## Calculated mean nearest-neighbour distance and density of states near the Fermi level of single layers

I calculated the mean nearest-neighbour distance and density of states near the Fermi level of 12 single layers with PBEsol, running GPAW, and set out the values in the table below.

```
crystal      mean nearest-neighbour distance (Å)  DOS within 0.2 eV of the Fermi level (states/eV per atom)
Ga3Au3Se4S2                               2.3886                                                       0.45
NbSeO                                     2.2473                                                       1.20
TaSnSe2S2                                 2.5184                                                       0.37
SnTe2                                     2.9296                                                       0.49
GaCuTe2                                   2.4859                                                       0.61
YVS6                                      2.2793                                                       0.39
Nb2CO2                                    2.0990                                                       0.20
TaCrSe4                                   2.4958                                                       0.39
SiTe2                                     2.6957                                                       0.44
ZrNbTe2Se2                                2.6727                                                       0.53
GaGeBiTe4                                 2.8677                                                       0.38
Ta2SiS2                                   2.4980                                                       0.35
```

The mean nearest-neighbour distance gives little indication of the density of states near the Fermi level here. The two do not appear to be related in any clear way. No crystal in the table exceeds NbSeO in density of states near the Fermi level (1.20 states/eV per atom), and none falls below Nb2CO2 (0.20 states/eV per atom).